Crystals that contain titanium, calculated Debye temperature, density, Poisson's ratio and maximum zone-centre phonon frequency without LO shift

Calculated values (PBEsol, the unnamed code) of the Debye temperature, density, Poisson's ratio and maximum zone-centre phonon frequency without LO shift are tabulated for 15 crystals that contain titanium.

```
crystal     structure  elastic Debye temperature (K)  density (g/cm³)  Poisson's ratio  max. phonon at Γ, no LO shift (cm⁻¹)
Sr2TiNbO6        I4/m                            516            5.549             0.32                                 782.3
TiSiC            Cmmm                            452            4.223             0.40                                 753.9
Ti7TaC4           R3m                            490            5.963             0.29                                 739.8
Ti2VMoN2         Imm2                            577            6.412             0.30                                 682.1
Ca2Ti2MnO8       C2/m                            561            3.883             0.32                                 674.1
Ti2NbCN2         P3m1                            853            6.388             0.23                                 664.3
TiC         rock salt                            946            5.026             0.21                                 540.5
ZrHfTi2Si8       Amm2                            594            5.440             0.19                                 454.4
TiAlCoRh         P4mm                            443            7.582             0.34                                 400.0
TiAlW2         P4/mmm                            359           11.907             0.30                                 357.8
TiCo6Mo         P-6m2                            579            9.370             0.28                                 316.4
TiAlNiCu        F-43m                            464            6.414             0.32                                 312.6
TiMo6            C2/m                            444            9.663             0.32                                 275.1
TiIr2W         P4/mmm                            365           17.410             0.31                                 266.6
TiW2           I4/mmm                            282           14.742             0.37                                 266.6
```

Debye temperature: maximum for TiC (946 K), minimum for TiW2 (282 K). Crystals with a higher Poisson's ratio mostly have a lower Debye temperature. Against the tendency, the Debye temperature of Sr2TiNbO6 is higher than that of TiAlW2 (516 K against 359 K), although Sr2TiNbO6 has the higher Poisson's ratio (0.32 against 0.30). A further exception is found for TiSiC and TiIr2W: TiSiC has the higher Poisson's ratio (0.40 against 0.31), yet its Debye temperature is higher than that of TiIr2W (452 K against 365 K).